Table: Young's moduli for crystals of space group I-4m2

Runs with PET-OMat-S in UPET give the Young's moduli of 11 crystals of space group I-4m2 shown below. Mean atomic masses come from the chemical formulas, not from the calculations.

```
crystal,Young's modulus (GPa),mean atomic mass (u)
MgCd2Te3,33.67,105
Ga3In5Sb8,50.38,110
InSb,60.78,118
Ga2InAs3,78.64,80
Al2CuAsSe2,82.17,58
AlGa2SbAs2,84.63,73
LaEuVPO8,92.03,42
Be4CdSe5,97.19,54
Ga2InP3,101.62,58
Ga2InN3,211.17,49
Si6GeC7,408.73,23
```

As a rule, where the mean atomic mass is higher, the Young's modulus is lower. Not every pair follows the rule. The mean atomic mass of InSb is higher than that of MgCd2Te3, 118 u against 105 u, yet its Young's modulus, 60.78 GPa, is higher than that of MgCd2Te3, 33.67 GPa. A further exception involves Ga2InP3 and LaEuVPO8. Of the two, Ga2InP3 has the higher mean atomic mass (58 u versus 42 u) and yet the higher Young's modulus (101.62 GPa versus 92.03 GPa). In Ga2InN3 211.17 GPa, Ga2InP3 101.62 GPa, Ga2InAs3 78.64 GPa, only one element changes, moving down its group, and the Young's modulus drops with every step. Of all entries, Si6GeC7 has the highest Young's modulus, 408.73 GPa, and MgCd2Te3 the lowest, 33.67 GPa.